Results for crystals of space group Pn-3m: minimum direct gap, density and mean nearest-neighbour distance

Calculated minimum direct gap, density and mean nearest-neighbour distance are given for 6 crystals of space group Pn-3m. The calculations used PBE+D3 and were run in Quantum ESPRESSO. The column of mean atomic mass is included for reference and is determined by composition alone.

| crystal | minimum direct gap (eV) | mean atomic mass (u) | density (g/cm³) | mean nearest-neighbour distance (Å) |
|---|---|---|---|---|
| Mg3Sb2 | 0.45 | 63 | 3.669 | 2.8544 |
| Mg3As2 | 0.83 | 45 | 3.198 | 2.6582 |
| Mg3P2 | 1.20 | 27 | 2.126 | 2.5767 |
| Na2O | 0.66 | 21 | 1.628 | 2.1732 |
| Cu2O | 0.56 | 48 | 6.140 | 1.8453 |
| Li2O | 3.35 | 10 | 1.434 | 1.7776 |

Of the crystals listed, Li2O has the largest minimum direct gap, at 3.35 eV, and Mg3Sb2 the smallest, at 0.45 eV. Crystals with a higher mean atomic mass tend to have a smaller minimum direct gap, though not in every case. The tendency does not hold for Mg3As2 compared with Na2O. With a higher mean atomic mass (45 u, against 21 u for Na2O), Mg3As2 has a larger minimum direct gap, 0.83 eV against 0.66 eV.